**Transverse speed of sound, lattice parameter a, Poisson's ratio and density across crystals of the Cu3Au type**

The values below are calculated with PBEsol in VASP 6.6.1 and cover the transverse speed of sound, lattice parameter a, Poisson's ratio and density of 11 crystals of the Cu3Au type.

```
crystal  transverse speed of sound (km/s)  a (Å)  Poisson's ratio  density (g/cm³)
TaPt3                                1.99   3.95            0.372             20.6
CdPt3                                1.86   3.98            0.371             18.4
NbPt3                                2.22   3.95            0.355             18.3
VPt3                                 2.61   3.87            0.304             18.3
NiTc3                                3.61   3.74            0.298             11.2
TaZn3                                2.75   3.87            0.267             10.8
Cu3Sn                                2.22   3.81            0.343              9.3
ZnNi3                                2.83   3.52            0.333              9.2
Fe3Sb                                2.25   3.76            0.342              9.0
MnCu3                                2.53   3.64            0.335              8.5
ScGa3                                2.64   4.05            0.275              6.4
```

The Poisson's ratio ranges from 0.267 for TaZn3 to 0.372 for TaPt3. The Poisson's ratio mostly decreases as the transverse speed of sound increases: a higher transverse speed of sound usually comes with a lower Poisson's ratio. Compared with TaZn3, NiTc3 has a higher transverse speed of sound (3.61 km/s against 2.75 km/s) but a higher Poisson's ratio (0.298 against 0.267), contrary to the trend. The comparison of ZnNi3 with ScGa3 yields another exception. Here ZnNi3 shows the higher transverse speed of sound, 2.83 km/s against 2.64 km/s, and nonetheless its Poisson's ratio is higher, 0.333 against 0.275. In the series VPt3 0.304, NbPt3 0.355, TaPt3 0.372, where only one element moves down its group, the Poisson's ratio rises at every step. Averaged over the 4 crystals that contain platinum, the Poisson's ratio is 0.350, compared with 0.313 for the rest.